## Computed band gaps for crystals of space group P3m1 that contain selenium

The table below lists the band gaps of 12 crystals of space group P3m1 that contain selenium, as calculated with HSE06 in PySCF 2.15.1. The geometries were not relaxed in the present calculations. They had been relaxed earlier with r2SCAN. The mean atomic mass listed in the table is not a result of the calculations but follows directly from the chemical formula.

| crystal | band gap (eV) | mean atomic mass (u) |
|---|---|---|
| BaTiSe3 | 1.131 | 84 |
| Zn2Hg2SeS3 | 0.885 | 88 |
| Cd3HgSe2S2 | 0.882 | 95 |
| Cd2TeSe | 0.700 | 108 |
| Pb2SeS | 0.690 | 131 |
| Cd3TeSe2 | 0.680 | 104 |
| Cd2Hg2SeS3 | 0.644 | 100 |
| Cd2HgSe3 | 0.456 | 110 |
| ZnHgTeSe | 0.000 | 118 |
| Hg3TeSe2 | 0.000 | 148 |
| CdHgTeSe | 0.000 | 130 |
| Hg2SeS | 0.000 | 128 |

Although the mean atomic mass of Pb2SeS (131 u) is close to that of CdHgTeSe (130 u), their band gaps differ markedly, at 0.690 eV and 0.000 eV. The table shows a tendency for the band gap to decrease as the mean atomic mass increases, though not without exceptions.

The comparison of Pb2SeS with Cd2HgSe3 runs against this tendency. Although the mean atomic mass of Pb2SeS is higher, at 131 u compared with 110 u, its band gap of 0.690 eV is larger than the 0.456 eV of Cd2HgSe3. A distinction can be drawn between the 8 crystals that contain mercury, with a mean band gap of 0.358 eV, and the rest, with 0.800 eV.